For 14 crystals that contain arsenic, we calculated the density, bulk modulus and Poisson's ratio with r2SCAN, using VASP. The results are collected in the table below.

| crystal | density (g/cm³) | bulk modulus (GPa) | Poisson's ratio |
|---|---|---|---|
| CuAsN2 (I-42d) | 6.2 | 171 | 0.3135 |
| CdSnAs2 (P-4m2) | 5.6 | 56 | 0.3069 |
| GaCdAsSe (R3m) | 5.5 | 61 | 0.2958 |
| PbAs2O6 (P-31m) | 6.6 | 131 | 0.2942 |
| In3SbAsP (Cm) | 5.4 | 55 | 0.2827 |
| AlInAsP (Pmm2) | 4.3 | 73 | 0.2732 |
| Ga2CdSnAs4 (I-42m) | 5.5 | 63 | 0.2690 |
| AlGaIn2As2P2 (Fmm2) | 4.6 | 72 | 0.2676 |
| Al2InAs3 (P3m1) | 4.4 | 69 | 0.2654 |
| Al3As2N (Cmc2_1) | 3.9 | 107 | 0.2644 |
| Al2AsP (Pmn2_1) | 3.1 | 84 | 0.2563 |
| Al3GaSb2As2 (Pm) | 4.3 | 64 | 0.2546 |
| Ga3AsP2 (Imm2) | 4.6 | 84 | 0.2363 |
| Ca3AsBr3 (Pm-3m) | 3.5 | 38 | 0.2263 |

Crystals with a higher density mostly show a higher Poisson's ratio too, although not every pair need follow this. The trend does not hold for Ga3AsP2 and AlInAsP. Although the density of Ga3AsP2 is higher (4.6 g/cm³ versus 4.3 g/cm³), its Poisson's ratio (0.2363) is lower than that of AlInAsP (0.2732). Looking at the density, the largest value belongs to PbAs2O6 (6.6 g/cm³) and the smallest to Al2AsP (3.1 g/cm³). The mean density is 4.1 g/cm³ among the 6 entries that contain aluminium and 5.4 g/cm³ among those that do not.